# Films with (001) faces: mean nearest-neighbour distance and surface energy

We calculated the mean nearest-neighbour distance and surface energy for 15 films with (001) faces using PET-MAD-S 1.6 in UPET, and the results are gathered in the table.

```
crystal      crystal structure    film  mean nearest-neighbour distance (Å)  surface energy (J/m²)
RhRu(001)                 C2/m  18.5 Å                               2.6254                  2.694
Nb(001)                    bcc   6.6 Å                               2.7752                  2.634
TiRu2(001)            I4_1/amd  11.7 Å                               2.6226                  2.523
TiAl(001)                 C2/m   4.3 Å                               2.6410                  2.245
TiSi2(001)                Cmcm   5.3 Å                               2.4754                  1.944
HfC(001)             rock salt   4.7 Å                               2.2102                  1.881
AlPt(001)                P2_13   4.9 Å                               2.5063                  1.538
LuN(001)             rock salt  11.9 Å                               2.3089                  1.527
NbC(001)             rock salt   8.9 Å                               2.1452                  1.431
TiN(001)             rock salt  16.8 Å                               2.0839                  1.301
TiSe(001)                 Pnma   9.4 Å                               2.5357                  0.956
AlAs(001)            rock salt  13.1 Å                               2.5840                  0.480
PtBiTe(001)              P2_13   6.8 Å                               2.7202                  0.465
InAs(001)            rock salt  11.3 Å                               2.7751                  0.395
SnTeS(001)               F-43m  11.3 Å                               2.6705                  0.232
```

The highest surface energy in the table belongs to RhRu(001), at 2.694 J/m². At the other end, SnTeS(001) has the lowest surface energy, at 0.232 J/m². If you sort the entries by surface energy, the mean nearest-neighbour distance does not follow any clear pattern.